# Densities: results for crystals of space group R-3m that contain nickel

This table covers 17 crystals of space group R-3m that contain nickel. Listed are densities, calculated at the PET-MAD-S 1.6 level with UPET 0.3.1. Mean atomic mass is taken from the formula and is not an output of the calculations.

| crystal | density (g/cm³) | mean atomic mass (u) |
|---|---|---|
| NiPt2IrSi2 | 12.951 | 116.2 |
| Ni3Sn2Te2 | 8.188 | 95.5 |
| Ni3SnPbS2 | 7.817 | 80.9 |
| NiRu | 10.951 | 79.9 |
| La2Ni7 | 8.703 | 76.5 |
| NiRuGe4 | 7.788 | 75.0 |
| LaNi2Si | 6.848 | 71.1 |
| Ni3Sn2S2 | 6.908 | 68.2 |
| Ni3Sn2P2 | 7.249 | 67.9 |
| In2Ni3S2 | 6.903 | 67.1 |
| Ni3Sn2O2 | 7.299 | 63.6 |
| NiCu | 9.395 | 61.1 |
| Ni3IrSi8 | 6.060 | 49.4 |
| AlNi | 5.832 | 42.8 |
| CoNi2RuSi8 | 5.220 | 41.8 |
| Al4Ni3 | 5.192 | 40.6 |
| CoNiSi4 | 5.033 | 38.3 |

Density generally follows mean atomic mass: crystals whose mean atomic mass is higher mostly have a higher density. LaNi2Si and NiCu run against this tendency. LaNi2Si has the higher mean atomic mass, 71.1 u against 61.1 u, yet its density is lower: 6.848 g/cm³ against 9.395 g/cm³. Density is mean atomic mass over volume per atom. For LaNi2Si the mean atomic mass is higher than for NiCu, but the volume per atom is larger as well, 17.238 Å³ against 10.803 Å³. That makes LaNi2Si the less dense of the two.